Single layers: density of states near the Fermi level and mean nearest-neighbour distance

Below are the density of states near the Fermi level and mean nearest-neighbour distance of 9 single layers. They come from PBEsol calculations in GPAW 26.7.0.

```
crystal	DOS within 0.2 eV of the Fermi level (states/eV per atom)	mean nearest-neighbour distance (Å)
LaLuTe6	0.25	3.10
YNbSe6	0.26	2.58
GePb3Se7S	0.32	2.66
SrHfSe6	0.32	2.77
Hf3TaSe8	0.34	2.62
CrPbTe3	0.41	2.75
Fe2AsCl	0.44	2.41
VMoTe2Se2	0.49	2.56
GaHgSe2	0.58	2.54
```

A trend links the two properties. When the density of states near the Fermi level is higher, the mean nearest-neighbour distance is usually smaller. Compare CrPbTe3 with YNbSe6. The density of states near the Fermi level of CrPbTe3 is higher, at 0.41 states/eV per atom against 0.26 states/eV per atom. But its mean nearest-neighbour distance is larger, at 2.75 Å against 2.58 Å. The largest mean nearest-neighbour distance in the table belongs to LaLuTe6 (3.10 Å). The smallest mean nearest-neighbour distance belongs to Fe2AsCl (2.41 Å).